## Results for crystals of space group P4/m that contain oxygen: lattice parameter a and density

Below are calculated values of the lattice parameter a and density for 8 crystals of space group P4/m that contain oxygen. The method is PET-MAD-S 1.6, and the program is UPET.

<table>
<tr><th>crystal</th><th>a (Å)</th><th>density (g/cm³)</th></tr>
<tr><td>Li2WSiO6</td><td>5.026</td><td>5.7</td></tr>
<tr><td>Li2WGeO6</td><td>5.157</td><td>6.0</td></tr>
<tr><td>MoTe3O12</td><td>5.226</td><td>5.4</td></tr>
<tr><td>Li2TiWO6</td><td>5.265</td><td>5.4</td></tr>
<tr><td>Li2WSnO6</td><td>5.376</td><td>6.1</td></tr>
<tr><td>Li2HfWO6</td><td>5.401</td><td>6.8</td></tr>
<tr><td>Li2BiSbO6</td><td>5.459</td><td>6.1</td></tr>
<tr><td>Li2WPbO6</td><td>5.501</td><td>6.9</td></tr>
</table>

The lattice parameter a of Li2WPbO6 is 5.501 Å, the largest in the table. The lattice parameter a of Li2WSiO6 is 5.026 Å, the smallest. Crystals with a higher density mostly have a larger lattice parameter a as well. There are exceptions. The tendency fails for Li2WGeO6 and Li2TiWO6. Of the two, Li2WGeO6 has the higher density, with 6.0 g/cm³ against 5.4 g/cm³. But the lattice parameter a of Li2WGeO6 is smaller: 5.157 Å against 5.265 Å. Consider Li2WSiO6 5.026 Å, Li2WGeO6 5.157 Å, Li2WSnO6 5.376 Å, Li2WPbO6 5.501 Å. Only one element changes, going down its group. The lattice parameter a grows each time.